**Maximum atomic spin moment and Fermi velocity of crystals that contain iron**

For 7 crystals that contain iron, the maximum atomic spin moment and Fermi velocity were calculated with PW91. The program used was SIESTA. The table below shows the results. All structures had first been relaxed with PBEsol. The properties were then calculated with another method.

| crystal | max. spin moment of an atom (μB) | mean Fermi velocity (×10⁵ m/s) |
|---|---|---|
| FeNi (P4/mmm) | 2.58 | 4.90 |
| Fe2PdPt (Pmmm) | 2.94 | 4.51 |
| FeCoNiPt (Pmmm) | 2.87 | 3.67 |
| FeNi3 (R-3m) | 2.56 | 2.83 |
| FeCoPt (P3m1) | 2.81 | 2.81 |
| MnFe3 (P4/mmm) | 2.37 | 2.62 |
| VFeC (P3m1) | 1.08 | 2.33 |

Crystals with a larger maximum atomic spin moment mostly have a higher Fermi velocity as well. This is a tendency, not a strict rule. FeCoNiPt and FeNi do not follow this tendency. FeCoNiPt has the larger maximum atomic spin moment (2.87 μB against 2.58 μB), but its Fermi velocity is lower (3.67 ×10⁵ m/s against 4.90 ×10⁵ m/s). Although FeNi and FeNi3 are almost equal in maximum atomic spin moment (2.58 μB, 2.56 μB), they differ clearly in Fermi velocity (4.90 ×10⁵ m/s, 2.83 ×10⁵ m/s). Among these crystals, the Fermi velocity ranges from 2.33 ×10⁵ m/s for VFeC to 4.90 ×10⁵ m/s for FeNi.